The following values of change in volume per atom and density of states near the Fermi level were calculated for 14 point defects in crystals that contain indium with PBEsol, using Quantum ESPRESSO 7.5.

| crystal | crystal structure | defect | change in volume (%) | DOS within 0.4 eV of the Fermi level (states/eV per atom) |
|---|---|---|---|---|
| In2Cu3Ag3 | Pmm2 | 25% Cd | -0.621 | 0.297 |
| In2Ag9Au | P4/mmm | 11.1% Pt | -1.433 | 0.318 |
| ZrTiInC | P-6m2 | 12.5% V | -0.751 | 0.373 |
| CaIn2 | Cmcm | 25% Pb, +1% biaxial strain in the (10-10) plane | 4.817 | 0.408 |
| LaInPt | P-62m | 16.7% Pb | 0.706 | 0.623 |
| In2AsN | P-4m2 | Si-doped, cell of 32 atoms | -0.212 | 0.242 |
| InBi | P4/nmm | 25% Sn | -3.436 | 0.446 |
| LaInAu | P-62m | Ag-doped, cell of 27 atoms | 0.158 | 0.560 |
| ScAlInAs3 | P3m1 | 16.7% C | -8.249 | 0.357 |
| In2Au | antifluorite | Hg-doped, cell of 24 atoms | 1.727 | 0.323 |
| La3InN | Pm-3m | 12.5% C | 0.864 | 0.571 |
| InN | rock salt | Sb-doped, cell of 32 atoms | 1.616 | 0.073 |
| Ga2InAu2 | P6_3/mmc | 25% Cd | 3.020 | 0.346 |
| Al2In2PN3 | Pmm2 | 16.7% Ge | 9.617 | 0.261 |

The density of states near the Fermi level ranges from 0.073 states/eV per atom for Sb-doped InN to 0.623 states/eV per atom for LaInPt with 16.7% Pb. The density of states near the Fermi level and the change in volume per atom show no clear relation in this table. The mean density of states near the Fermi level is 0.585 states/eV per atom among the 3 crystals that contain lanthanum and 0.313 states/eV per atom among the others.